Computed band gap and surface energy for films that contain indium

Using VASP at the PBE level, I obtained the band gap and surface energy for 12 films that contain indium, as tabulated below.

| crystal | crystal structure | film | band gap (eV) | surface energy (J/m²) |
|---|---|---|---|---|
| Al3InP4(11-20) | P3m1 | 9.9 Å | 1.627 | 0.7 |
| InHO2(100) | Pmn2_1 | 6.7 Å | 1.581 | 1.0 |
| Al4InSb5(100) | Imm2 | 4.5 Å | 1.396 | 0.4 |
| Sc2AlIn2N5(010) | Imm2 | 9.2 Å | 0.978 | 0.8 |
| AlIn6(110) | C2/m | 9.6 Å | 0.000 | 0.3 |
| Sc3GaIn2N6(100) | C2/m | 14.5 Å | 0.000 | 1.7 |
| InSn(10-10) | NiAs type | 12.0 Å | 0.000 | 0.3 |
| InCd(010) | Cmmm | 11.8 Å | 0.000 | 0.4 |
| Sc5InN6(100) | C2/m | 4.8 Å | 0.000 | 2.9 |
| NaIn(001) | Fd-3m | 3.7 Å | 0.000 | 0.3 |
| GaInN2(10-10) | R-3m | 4.6 Å | 0.000 | 1.2 |
| InCuAgPd(11-20) | P3m1 | 6.1 Å | 0.000 | 0.7 |

In these data, knowing the surface energy of a crystal says little about its band gap.